### Crystals of space group P2/m: volume per atom, shear modulus and Poisson's ratio

Calculated with PET-MAD-S 1.6 in UPET: volume per atom, shear modulus and Poisson's ratio of 13 crystals of space group P2/m.

```
crystal	volume per atom (Å³)	shear modulus (GPa)	Poisson's ratio
Na2LiBi3S6	22.360	34	0.27
Al3SbAs2	20.099	39	0.28
Na2LiSc3S6	18.430	53	0.22
Hf4Si3Ge	17.831	44	0.34
ZrNbMo2	17.709	52	0.34
HfNbMo2	17.476	61	0.32
TaWMo2	16.280	94	0.29
Ti8CN3	12.493	121	0.24
Nb6CN5	10.956	95	0.34
Ta6CN5	10.815	91	0.34
Hf3Ti3CN5	10.788	150	0.24
Ru3WO8	10.722	87	0.33
ZrMo3N4	10.563	172	0.24
```

Of all entries, Na2LiBi3S6 shows the largest volume per atom (22.360 Å³) and ZrMo3N4 the smallest (10.563 Å³). Volume per atom and shear modulus tend to move in opposite directions. A larger volume per atom usually comes with a lower shear modulus. Ti8CN3 and Ru3WO8 go against this. Ti8CN3 has the larger volume per atom (12.493 Å³ against 10.722 Å³), yet its shear modulus is higher: 121 GPa against 87 GPa.